## Electron affinity, ionisation energy and band gap of sheets that contain bismuth

The table holds calculated electron affinity, ionisation energy and band gap of 6 sheets that contain bismuth. Method: PBE. Program: Quantum ESPRESSO. These calculations start from structures relaxed with another method, PBE+D3(BJ).

| crystal | form | electron affinity (eV) | ionisation energy (eV) | band gap (eV) |
|---|---|---|---|---|
| BiSbTe3 | 2 layers | 4.3 | 4.8 | 0.46 |
| Bi2Te3 | 3 layers | 4.4 | 4.9 | 0.47 |
| MnBi2Te2Se2 | 2 layers | 4.5 | 5.0 | 0.47 |
| BiSbTeSe2 | 3 layers | 4.7 | 5.2 | 0.49 |
| Bi2TeSe2 | 2 layers | 4.8 | 5.5 | 0.72 |
| Bi2Se3 | 2 layers | 5.1 | 5.6 | 0.50 |

In this table, the ranking by electron affinity matches the ranking by ionisation energy exactly.